C-axis Drude plasma energy and volume per atom of crystals that contain lithium

This file covers 10 crystals that contain lithium. Their c-axis Drude plasma energy and volume per atom are results of calculations with r2SCAN in the unnamed plane-wave code, not measured values.

| crystal | structure | c-axis Drude plasma energy (eV) | volume per atom (Å³) |
|---|---|---|---|
| LiO | P4_2/mmc | 10.2 | 10.3 |
| LiZnGe | P6_3mc | 8.9 | 16.2 |
| LiMg | P4/mmm | 7.3 | 20.2 |
| LiAg | WC type | 7.1 | 16.3 |
| Li3Ga2 | R-3m | 5.4 | 14.9 |
| LiCu2P2 | I4/mmm | 5.0 | 14.1 |
| LiMg2P2 | I4/mmm | 3.5 | 19.8 |
| LiPd | WC type | 3.5 | 13.7 |
| Li2YB2C | I4/mmm | 2.8 | 12.9 |
| LiLaSi3 | I4mm | 2.1 | 18.8 |

Within the table, the c-axis Drude plasma energy is highest for LiO, at 10.2 eV, and lowest for LiLaSi3, at 2.1 eV. Within the present data, the c-axis Drude plasma energy gives little indication of the volume per atom.